# Computed maximum atomic spin moment and maximum gap near the Fermi level of point defects in crystals that contain oxygen

We calculated maximum atomic spin moment and maximum gap near the Fermi level for 11 point defects in crystals that contain oxygen. The method was LDA, and the program was CP2K. Structure relaxation was done separately, with HSE06.

```
crystal,crystal structure,defect,max. spin moment of an atom (μB),max. gap near the Fermi level (eV)
CaAl2O4,P2_1/m,"Sn-doped, cell of 28 atoms",0.56,2.91
Al2O3,C2/m,"As-doped, cell of 60 atoms",0.65,2.35
Y2O3,C2/m,"Ge-doped, cell of 45 atoms",1.26,1.82
ZrO2,Pca2_1,"Sb-doped, cell of 48 atoms",0.45,1.66
KZn2BBr2O3,R32,"As-doped, cell of 36 atoms",0.66,1.66
Ti3PbO7,P2_1/m,"Ag-doped, cell of 44 atoms",0.37,1.53
InAgSe2O8,C2/m,"F-doped, cell of 48 atoms",0.42,1.06
SnO2,Pa-3,"Mn-doped, cell of 48 atoms",2.96,0.94
GeO2,P3_121,"Fe-doped, cell of 27 atoms",3.16,0.66
CdSnO3,R3c,"F interstitial, cell of 41 atoms",0.55,0.32
ZnGeO3,Pnma,"P-doped, cell of 40 atoms",0.61,0.21
```

Knowing the maximum atomic spin moment of a crystal here says little about its maximum gap near the Fermi level. The largest maximum gap near the Fermi level belongs to Sn-doped CaAl2O4. The smallest belongs to P-doped ZnGeO3.